We calculated the isotopically pure lattice thermal conductivity at 300 K and lattice parameter b of 18 crystals of space group Pmc2_1 with PBEsol in VASP. The results are collected in the table.

```
crystal	lattice thermal conductivity at 300 K, single isotopes (W/(m K))	b (Å)
AlBN2	73	5.01
Ga2PN	57	6.08
GaInN2	74	5.84
ZnAlNO	26	5.50
ZnBeTe2	19	7.14
MgCdTe2	4	7.90
MgZnO2	32	5.61
ZnBeS2	26	6.26
GaAlN2	127	5.44
InAlN2	69	5.76
ZnGaNO	39	5.59
ZnInNO	19	5.80
GaInSbAs	10	7.46
ScAlN2	37	6.10
MgZnSe2	10	7.12
HgCdTe2	2	7.94
ScGaN2	39	5.92
AlGaPN	34	6.04
```

The lattice parameter b and the isotopically pure lattice thermal conductivity at 300 K tend to run in opposite directions: a larger lattice parameter b usually comes with a lower isotopically pure lattice thermal conductivity at 300 K. The tendency fails for Ga2PN and ZnAlNO. Although Ga2PN has the larger lattice parameter b, 6.08 Å against 5.50 Å, its isotopically pure lattice thermal conductivity at 300 K of 57 W/(m K) is higher than the 26 W/(m K) of ZnAlNO. Among these crystals, the isotopically pure lattice thermal conductivity at 300 K is highest for GaAlN2, at 127 W/(m K), and lowest for HgCdTe2, at 2 W/(m K). A mean isotopically pure lattice thermal conductivity at 300 K of 54 W/(m K) is found for the 11 crystals that contain nitrogen, against 15 W/(m K) for the remaining ones.